## Formation energy, density and mean nearest-neighbour distance for a set of crystals that contain selenium

The following table contains the formation energy, density and mean nearest-neighbour distance of 6 crystals that contain selenium. All values are calculated, using r2SCAN+D3(BJ) in GPAW.

```
crystal	formation energy (eV/atom)	density (g/cm³)	mean nearest-neighbour distance (Å)
Sb8TeSe3 (P3m1)	-0.0853	6.5	2.89
Sb4SeS (P-3m1)	-0.1054	6.1	2.83
TaInSe4 (P-6m2)	-0.5258	7.2	2.67
Ga2TeSe (P6_3mc)	-0.5276	5.2	2.50
NbRe3Se3S5 (P3m1)	-0.5488	7.6	2.44
ZnSe (zinc blende)	-0.8352	5.4	2.44
```

Crystals with a larger mean nearest-neighbour distance tend to have a higher formation energy as well. Sb8TeSe3 shows the highest formation energy, -0.0853 eV/atom, whereas ZnSe shows the lowest, -0.8352 eV/atom.